What follows is a table of 9 films with (11-20) faces with their band gap, ionisation energy and electron affinity, each value calculated with optB88-vdW in CP2K 2026.2. The crystal structures themselves had been relaxed beforehand with PBE.

```
crystal,crystal structure,film,band gap (eV),ionisation energy (eV),electron affinity (eV)
Ga2PN(11-20),R3m,3.6 Å,2.2,5.9,3.71
AlGaB2N4(11-20),P3m1,7.2 Å,2.1,5.4,3.31
Cd2TeSe(11-20),P3m1,6.8 Å,1.6,5.8,4.13
Al4GaSbAs4(11-20),R3m,8.3 Å,1.1,5.2,4.07
Al3Ga2SbAs4(11-20),R3m,8.2 Å,1.0,5.2,4.16
Cu3AuSO(11-20),R3m,13.1 Å,0.9,5.4,4.48
Ge2SnTeSe2(11-20),P3m1,6.2 Å,0.7,5.1,4.41
B2PN(11-20),R3m,8.7 Å,0.5,5.1,4.59
Al3As2P(11-20),P3m1,6.0 Å,0.4,5.6,5.19
```

No crystal in the table has a band gap above that of Ga2PN(11-20), which is 2.2 eV, or below that of Al3As2P(11-20), which is 0.4 eV. The electron affinity tends to move opposite to the band gap, in the sense that crystals whose band gap is larger mostly have a smaller electron affinity. Not every pair fits, though. Ga2PN(11-20) has a band gap of 2.2 eV and AlGaB2N4(11-20) one of 2.1 eV, so Ga2PN(11-20) is the one with the larger band gap, and still its electron affinity of 3.71 eV is larger than the 3.31 eV of AlGaB2N4(11-20).